I've put the band gaps of 8 crystals that contain scandium into the table below. The figures come from PW91 calculations run in VASP. For the geometries, I used structures that had been relaxed with PBEsol beforehand. The mean atomic mass follows from the formula alone and needs no calculation of this kind.

```
crystal           mean atomic mass (u)  band gap (eV)
ScN (rock salt)                  29.48            0.0
Sc2O3 (P-3m1)                    27.58            3.5
ScInN2 (R-3m)                    46.95            1.9
ScSe (rock salt)                 61.96            0.0
ScTiCu2 (Pmm2)                   54.98            0.0
ScAlO3 (R3c)                     23.99            4.8
ScGeSe2I (I-4m2)                 80.49            0.9
ScHfCu2 (Pm)                     87.63            0.0
```

There is a general tendency for the mean atomic mass to be lower where the band gap is larger. Take ScGeSe2I and ScN, which do not fit: the band gap of ScGeSe2I is larger (0.9 eV, against 0.0 eV for ScN), whilst its mean atomic mass is higher (80.49 u, against 29.48 u). Bear in mind that PW91 generally gives band gaps smaller than those measured.